**Crystals of the Cu3Au type: shear modulus, lattice parameter a, minimum optical phonon frequency and elastic constant C44**

For 13 crystals of the Cu3Au type, the shear modulus, lattice parameter a, minimum optical phonon frequency and elastic constant C44 were calculated with EAM using LAMMPS, and the results are collected in the following table.

| crystal | shear modulus (GPa) | a (Å) | min. optical phonon at Γ (cm⁻¹) | C44 (GPa) |
|---|---|---|---|---|
| Au3Pb | 18 | 4.314 | 29.00 | 28 |
| TiAg3 | 31 | 4.105 | 114.84 | 50 |
| Ag3Au | 34 | 4.067 | 98.64 | 52 |
| CuAu3 | 38 | 3.941 | 83.38 | 56 |
| NiAu3 | 39 | 3.966 | 82.92 | 57 |
| AlPd3 | 43 | 3.929 | 116.80 | 60 |
| NiAg3 | 41 | 3.988 | 115.32 | 60 |
| FeCu3 | 40 | 3.627 | 161.40 | 73 |
| Fe3Pd | 46 | 3.701 | 149.42 | 79 |
| Co3Pd | 59 | 3.661 | 163.44 | 91 |
| NiCu3 | 61 | 3.594 | 178.75 | 91 |
| NiPt3 | 74 | 3.814 | 105.85 | 96 |
| FeCo3 | 50 | 3.558 | 201.59 | 98 |

In general, the shear modulus is higher where the elastic constant C44 is higher, with some exceptions. The comparison of FeCo3 with NiCu3 runs against this pattern. Although FeCo3 has a higher elastic constant C44 (98 GPa versus 91 GPa), its shear modulus of 50 GPa is lower than that of NiCu3 (61 GPa). Of all the entries, Au3Pb shows the lowest shear modulus and NiPt3 the highest, with values of 18 GPa and 74 GPa respectively.